# A table of maximum atomic spin moments for crystals of three elements

The table lists the maximum atomic spin moments of 16 crystals of three elements, calculated with PBE in SIESTA. The crystal structures had been relaxed beforehand with PBEsol. The mean atomic mass requires no calculation, since the formula alone fixes it.

```
crystal   structure  mean atomic mass (u)  max. spin moment of an atom (μB)
TaCrTe4        Cmmm                 123.9                             2.656
FeNi2Pt2       Imm2                 112.7                             2.973
Al3CoIr2       C2/m                  87.4                             0.115
Mn2TeSe        R-3m                  79.1                             4.132
LaMn2Ge2     I4/mmm                  78.8                             2.205
CoNi2Pd2        R3m                  77.8                             1.821
MnInNi2     Heusler                  71.8                             3.626
LiRu3Si2     P6/mmm                  61.1                             0.361
MnGaCo2     Heusler                  60.6                             2.744
VFeNi6        Fm-3m                  57.4                             3.097
AlCoCu         Pmmm                  49.8                             1.696
TiTaO4         Pnc2                  48.8                             0.676
SrRuO3         Imma                  47.3                             1.252
Ti4TaN5       P-6m2                  44.2                             0.547
MnAl2O4      spinel                  24.7                             4.462
MnCO3          R-3c                  23.0                             4.584
```

MnCO3 has the largest maximum atomic spin moment in the table, at 4.584 μB, and Al3CoIr2 the smallest, at 0.115 μB. Ranked by mean atomic mass, the crystals show no orderly sequence in maximum atomic spin moment. The 6 crystals that contain manganese have a mean maximum atomic spin moment of 3.625 μB, the others one of 1.519 μB. With a mean atomic mass of 61.1 u, LiRu3Si2 nearly matches MnGaCo2 at 60.6 u, yet the maximum atomic spin moment differs markedly, 0.361 μB against 2.744 μB.